Crystals of space group Pm compared by mean nearest-neighbour distance, bulk modulus and density

These 15 crystals of space group Pm are listed with their mean nearest-neighbour distance, bulk modulus and density, which we calculated with PET-OMat-S in UPET.

\begin{tabular}{lrrr}
\hline
crystal & mean nearest-neighbour distance (Å) & bulk modulus (GPa) & density (g/cm³) \\
\hline
La2ScAlO6 & 2.00 & 89 & 4.77 \\
MgCdCo2O4 & 2.02 & 111 & 4.95 \\
HfSn2N4 & 2.05 & 91 & 6.73 \\
Al4In4P3N5 & 2.08 & 105 & 4.55 \\
Hf2Nb2CN3 & 2.21 & 255 & 10.71 \\
Zr2Hf2Nb2C3N3 & 2.25 & 248 & 9.30 \\
Co3PtSi4 & 2.30 & 184 & 7.93 \\
Ni2IrMoSi4 & 2.40 & 175 & 8.01 \\
PdPt2RuSi4 & 2.43 & 176 & 9.91 \\
ZrNiPt2Si4 & 2.44 & 142 & 8.68 \\
Co9CuAg2 & 2.45 & 159 & 9.24 \\
NiPd2PtGe4 & 2.47 & 127 & 9.83 \\
PtIr3Ge4 & 2.50 & 164 & 13.61 \\
GaIn5P6 & 2.51 & 61 & 4.51 \\
Ba2Mg3ZrHfCo2 & 2.82 & 38 & 5.37 \\
\hline
\end{tabular}

As the bulk modulus goes up, the density mostly goes up with it. The trend fails for Co3PtSi4 and NiPd2PtGe4. Co3PtSi4 leads in bulk modulus, 184 GPa to 127 GPa, and yet its density of 7.93 g/cm³ is lower than the 9.83 g/cm³ of NiPd2PtGe4.

Calculations of this kind cannot show whether each of these crystals can be made, and some of them exist only on paper.